## Values of shear modulus and bulk modulus for crystals that contain silicon

Listed are 11 crystals that contain silicon with their shear modulus and bulk modulus, each calculated with PBEsol in VASP 6.6.1.

```
crystal	structure	shear modulus (GPa)	bulk modulus (GPa)
SiO2	Ima2	18.39	26.3
MgZnSi2Sb2As2	C2	27.92	58.0
Li4Al4SiGe3	P-43m	51.53	61.8
MgSiAs2	I-42d	27.03	62.6
Hf2SiGeS2	P-4m2	98.00	144.1
HfTiSi	P6_3/mmc	85.65	148.8
SiCO4	I4_1md	68.73	151.8
ZrHfTiSiO8	P2	62.82	196.6
TiSiPb2O6	Fm-3m	110.39	206.2
ZrSiO4	Cmmm	126.89	247.8
AlRu4Si3	Im-3m	123.55	266.1
```

The shear modulus and the bulk modulus tend to increase together across the table. The tendency does not hold for Hf2SiGeS2 and ZrHfTiSiO8: the shear modulus of Hf2SiGeS2 is higher (98.00 GPa against 62.82 GPa), but its bulk modulus, 144.1 GPa, is lower than that of ZrHfTiSiO8, 196.6 GPa. In the table, the highest shear modulus belongs to ZrSiO4 (126.89 GPa) and the lowest shear modulus to SiO2 (18.39 GPa).